Below are the elastic constant C33, maximum zone-centre phonon frequency without LO shift and volume per atom of 9 crystals that contain palladium. These were computed, not measured. We used MACE-MPA-0 as run in MACE 0.3.16. No calculation was needed for the mean atomic mass. The formula fixed it.

\begin{tabular}{lrrrrr}
\hline
crystal & structure & C33 (GPa) & max. phonon at Γ, no LO shift (cm⁻¹) & mean atomic mass (u) & volume per atom (Å³) \\
\hline
Pd3Se2 & R32 & 114 & 141.20 & 95 & 19.44 \\
Ti2MnAl2FePd2 & P-4m2 & 176 & 287.63 & 59 & 13.84 \\
Co2Ni2PdPt3 & P4mm & 265 & 220.41 & 116 & 13.44 \\
Ni3Pd2 & R-3m & 333 & 266.12 & 78 & 12.93 \\
Li2Pd3Se8S & R-3m & 54 & 329.06 & 71 & 22.08 \\
CoPdGe & P3m1 & 253 & 211.60 & 79 & 14.06 \\
Co3Pd2 & R-3m & 365 & 246.43 & 78 & 13.01 \\
AlIn5Pd3 & P3m1 & 105 & 188.76 & 102 & 21.80 \\
Co4PdSi10 & I4/mmm & 216 & 364.66 & 42 & 13.54 \\
\hline
\end{tabular}

We saw a tendency in the table. Where the volume per atom was larger, the elastic constant C33 was mostly lower. Compare CoPdGe with Ti2MnAl2FePd2. The volume per atom of CoPdGe was 14.06 Å³, that of Ti2MnAl2FePd2 was 13.84 Å³. The elastic constant C33 came to 253 GPa and 176 GPa. So the elastic constant C33 of CoPdGe was higher, against the tendency. The 4 crystals that contain cobalt had a mean elastic constant C33 of 275 GPa. The others averaged 156 GPa.